This file covers 15 crystals that contain carbon. Their density, maximum zone-centre phonon frequency without LO shift and mean nearest-neighbour distance are results of calculations with MACE-MPA-0 in MACE 0.3.16, not measured values. The column of mean atomic mass is computed from composition, not from the calculations.

| crystal | structure | density (g/cm³) | max. phonon at Γ, no LO shift (cm⁻¹) | mean nearest-neighbour distance (Å) | mean atomic mass (u) |
|---|---|---|---|---|---|
| CuBC4N4 | P-43m | 1.9 | 2289.1 | 1.2779 | 18 |
| CoCO3 | R-3c | 4.0 | 1124.6 | 1.4674 | 24 |
| Si6GeC5 | P31m | 3.4 | 699.7 | 1.9598 | 25 |
| TiVC2 | R-3m | 5.4 | 707.2 | 2.1036 | 31 |
| Si3GeC | R3m | 3.4 | 604.9 | 2.1199 | 34 |
| Zr3CN2 | I4/mmm | 7.0 | 518.1 | 2.3017 | 52 |
| Hf2Ti3C2N3 | Imm2 | 8.8 | 614.5 | 2.1647 | 57 |
| Mo6C5 | C2/m | 8.4 | 707.9 | 2.0429 | 58 |
| Zr6GeSnC6 | R3m | 5.5 | 610.8 | 2.2032 | 58 |
| HfTiC2 | R-3m | 9.1 | 687.0 | 2.2367 | 63 |
| Ta2NbV2CrC4 | Pm | 9.6 | 680.3 | 2.0652 | 66 |
| Sb2CS | P6_3/mmc | 6.2 | 185.4 | 2.6028 | 72 |
| Ta3Nb3B4C2 | P-3m1 | 10.3 | 687.1 | 2.2760 | 74 |
| TaMoC2 | P4/mmm | 11.5 | 425.5 | 2.2141 | 75 |
| Hf3Mo3CN5 | P3m1 | 11.2 | 528.9 | 2.2109 | 75 |

The mean nearest-neighbour distance ranges from 1.2779 Å for CuBC4N4 to 2.6028 Å for Sb2CS. A larger mean nearest-neighbour distance goes, for most of the crystals, with a lower maximum zone-centre phonon frequency without LO shift. One case that departs from this is Ta3Nb3B4C2, whose mean nearest-neighbour distance of 2.2760 Å exceeds the 2.1199 Å of Si3GeC, while its maximum zone-centre phonon frequency without LO shift of 687.1 cm⁻¹ is higher than the 604.9 cm⁻¹ of Si3GeC.